# Computed surface energy and density of states near the Fermi level for a set of films with (11-20) faces

The following table reports the surface energy and density of states near the Fermi level of 12 films with (11-20) faces. All values were computed at the PBEsol level with FLEUR MaX-R8.1.

| crystal | crystal structure | film | surface energy (J/m²) | DOS within 0.2 eV of the Fermi level (states/eV per atom) |
|---|---|---|---|---|
| S(11-20) | Pm-3m | 16.0 Å | 0.4 | 0.47 |
| MnBi(11-20) | NiAs type | 4.2 Å | 0.8 | 0.73 |
| Ag2F(11-20) | CdI2 type | 4.4 Å | 0.9 | 0.23 |
| CaSi2(11-20) | CdI2 type | 15.5 Å | 0.9 | 0.26 |
| SrSi2(11-20) | R-3m | 9.7 Å | 1.0 | 0.50 |
| AlAg(11-20) | WC type | 10.2 Å | 1.1 | 0.28 |
| TiAl(11-20) | WC type | 8.5 Å | 1.7 | 0.90 |
| ZrHf(11-20) | WC type | 11.1 Å | 1.9 | 1.00 |
| WN(11-20) | WC type | 8.5 Å | 2.0 | 0.53 |
| Ti(11-20) | P6/mmm | 6.8 Å | 2.3 | 1.88 |
| RuMo(11-20) | WC type | 8.2 Å | 3.0 | 0.97 |
| Re(11-20) | hcp | 12.4 Å | 3.5 | 0.85 |

The density of states near the Fermi level is highest for Ti(11-20) (1.88 states/eV per atom) and lowest for Ag2F(11-20) (0.23 states/eV per atom). The density of states near the Fermi level tends to be higher where the surface energy is higher, although the trend is not strict. Not all crystals follow this pattern. The surface energy is higher for AlAg(11-20) (1.1 J/m²) than for MnBi(11-20) (0.8 J/m²), whereas the density of states near the Fermi level of AlAg(11-20) (0.28 states/eV per atom) is lower than that of MnBi(11-20) (0.73 states/eV per atom). Another departure concerns Re(11-20), whose surface energy of 3.5 J/m² exceeds the 1.9 J/m² of ZrHf(11-20), while its density of states near the Fermi level of 0.85 states/eV per atom is lower than the 1.00 states/eV per atom obtained for ZrHf(11-20).